# Crystals that contain carbon: densities of states near the Fermi level

Listed here are 12 crystals that contain carbon with their densities of states near the Fermi level, calculated at the PBE level using FLEUR MaX-R8.1. I took the structures from an earlier relaxation with PBEsol. The mean atomic mass in the table is not a result of the calculations but follows from the chemical formula.

```
crystal           mean atomic mass (u)  DOS within 0.2 eV of the Fermi level (states/eV per atom)
AlC2N (Pmm2)                     16.25                                                       0.09
HfTiC2 (P4/mmm)                  62.59                                                       0.15
Ge3C (P6_3mc)                    57.48                                                       0.17
Hf2CS (P6_3/mmc)                100.26                                                       0.17
YNiBC (P4/nmm)                   42.61                                                       0.19
Si5Ge2C3 (I-4m2)                 32.17                                                       0.21
Zr2HfCN2 (P-3m1)                 66.83                                                       0.28
WSiC2 (P3m1)                     58.99                                                       0.34
Pt2BC2 (I4/mmm)                  85.00                                                       0.35
La3AlC (Pm-3m)                   91.14                                                       0.79
CdNi3C (Pm-3m)                   60.10                                                       0.82
MgNi3C (Pm-3m)                   42.48                                                       0.86
```

Of the crystals in the table, MgNi3C has the highest density of states near the Fermi level (0.86 states/eV per atom) and AlC2N the lowest (0.09 states/eV per atom). I find no clear connection between the density of states near the Fermi level and the mean atomic mass of these crystals. Taking the 3 crystals that contain nickel as a group, I obtain a mean density of states near the Fermi level of 0.62 states/eV per atom, against 0.28 states/eV per atom for all other entries.